Using VASP with PBEsol, we computed the band gap and mean nearest-neighbour distance of 8 films with (11-20) faces. The table summarizes the results.

| crystal | crystal structure | film | band gap (eV) | mean nearest-neighbour distance (Å) |
|---|---|---|---|---|
| HfTiN2(11-20) | P-6m2 | 4.5 Å | 0.0 | 2.022 |
| CaGe2(11-20) | R-3m | 6.0 Å | 0.0 | 2.637 |
| Al2Ga2InSb5(11-20) | R3m | 6.6 Å | 0.0 | 2.674 |
| AlNi(11-20) | P3m1 | 8.2 Å | 0.0 | 2.359 |
| NiS(11-20) | NiAs type | 8.5 Å | 0.0 | 2.230 |
| SnPb4Se3S2(11-20) | R-3m | 6.4 Å | 0.2 | 2.748 |
| Al2Ga3P5(11-20) | R3m | 3.9 Å | 1.9 | 2.287 |
| BaTaSbO6(11-20) | P312 | 5.4 Å | 2.5 | 1.979 |

For these crystals, knowing the mean nearest-neighbour distance says little about the band gap. In this set, the mean nearest-neighbour distance is largest for SnPb4Se3S2(11-20) (2.748 Å) and smallest for BaTaSbO6(11-20) (1.979 Å).